# Computed formation energy, density of states near the Fermi level and shear modulus for a set of crystals of four elements

The data set covers 11 crystals of four elements. For each of them the formation energy, density of states near the Fermi level and shear modulus were calculated in the unnamed plane-wave code with PBEsol, and the results are listed in the table.

```
crystal      structure  formation energy (eV/atom)  DOS within 0.2 eV of the Fermi level (states/eV per atom)  shear modulus (GPa)
ZrTi2N2O          I4mm                      −2.066                                                        0.5                  138
MgZr2IN3        P4/mmm                      −1.346                                                        0.2                   57
TiNbCN            C2/m                      −1.206                                                        0.4                  195
LaPt2SiGe         Pmm2                      −1.075                                                        0.5                   45
Hf4BiAsP2        P-6m2                      −1.075                                                        0.2                   77
ZrHfTa2Si2        Fmm2                      −0.714                                                        0.5                  121
Ni3Pd2PtSi3       Amm2                      −0.696                                                        0.2                   70
NbWSi3Ge          P4mm                      −0.436                                                        0.2                  160
MnFeNi5Pt         Pmmm                      −0.126                                                        0.7                  108
MnFeNi5Pd         Immm                      −0.061                                                        0.8                  106
AgPtW3Mo3         Pmmm                       0.190                                                        0.7                  120
```

There is no evident connection between the shear modulus and the density of states near the Fermi level of the crystals listed here. Among the crystals listed, the highest shear modulus belongs to TiNbCN (195 GPa) and the lowest shear modulus to LaPt2SiGe (45 GPa).